The maximum atomic spin moment and density of states near the Fermi level of 15 crystals of space group Cmmm are given below. Each value is a calculated result. The calculations used r2SCAN in VASP 6.6.1. All structures had been relaxed with PBEsol before this step.

| crystal | max. spin moment of an atom (μB) | DOS within 0.2 eV of the Fermi level (states/eV per atom) |
|---|---|---|
| NbCrO4 | 2.8 | 0.0 |
| VCrO4 | 2.5 | 0.3 |
| NbCrS4 | 2.7 | 0.3 |
| NbCrSe4 | 2.9 | 0.4 |
| Fe2CoNi2Pt3 | 3.3 | 0.4 |
| Fe2Ni2PdPt3 | 3.4 | 0.6 |
| Fe2Ni5Pt | 3.2 | 0.6 |
| Fe2CoIr | 3.1 | 0.6 |
| Mn4AlInB4 | 1.7 | 0.6 |
| MnFe7 | 2.6 | 0.7 |
| MnCo2Ni5 | 3.4 | 0.8 |
| MnPd7 | 4.1 | 0.9 |
| CoRu | 2.1 | 1.0 |
| MnNi2Pd2Pt3 | 3.9 | 1.1 |
| Ni5Pd2Pt | 0.9 | 1.2 |

The density of states near the Fermi level and the maximum atomic spin moment seem unrelated in this set. Of all crystals here, MnPd7 has the largest maximum atomic spin moment. Its value is 4.1 μB. The smallest maximum atomic spin moment is that of Ni5Pd2Pt, at 0.9 μB.